Estimated Vickers hardness, transverse speed of sound and mean nearest-neighbour distance across crystals that contain indium

SevenNet-0 calculations in SevenNet gave the estimated Vickers hardness, transverse speed of sound and mean nearest-neighbour distance listed here for 14 crystals that contain indium.

| crystal | estimated Vickers hardness (GPa) | transverse speed of sound (km/s) | mean nearest-neighbour distance (Å) |
|---|---|---|---|
| AlGa3In6P10 (C2) | 4.3 | 2.57 | 2.4821 |
| Ga3InAs2P2 (Fmm2) | 4.2 | 2.42 | 2.4389 |
| AlIn3P4 (P-43m) | 4.3 | 2.63 | 2.4710 |
| In3As2P (Imm2) | 3.0 | 1.95 | 2.6094 |
| GaIn3As4 (Pmm2) | 2.9 | 1.92 | 2.5906 |
| Ga5InAs6 (R3) | 3.7 | 2.18 | 2.5054 |
| GaIn2Sb3 (Imm2) | 2.0 | 1.56 | 2.7635 |
| In6SbAs2P3 (P31m) | 2.8 | 1.90 | 2.6163 |
| Al10GaInP6N6 (P1) | 5.4 | 3.34 | 2.0679 |
| In4Sb2AsP (Pm) | 1.8 | 1.51 | 2.6759 |
| In8Sb3As2P3 (Pm) | 2.1 | 1.63 | 2.6514 |
| AlGa3InSb5 (Imm2) | 2.2 | 1.71 | 2.7173 |
| Al3GaIn2P6 (P31m) | 4.9 | 3.04 | 2.4092 |
| Al3In3SbAs3P2 (P31m) | 3.4 | 2.27 | 2.5145 |

Crystals with a higher transverse speed of sound mostly have a higher estimated Vickers hardness as well. One exception is Al3In3SbAs3P2 compared with Ga5InAs6: a higher transverse speed of sound (2.27 km/s against 2.18 km/s), but a lower estimated Vickers hardness (3.4 GPa against 3.7 GPa).

Al10GaInP6N6 has the highest estimated Vickers hardness in the table, 5.4 GPa, and In4Sb2AsP the lowest estimated Vickers hardness, 1.8 GPa. Crystals that contain antimony (6 in the table) average 2.4 GPa in estimated Vickers hardness, the rest 4.1 GPa.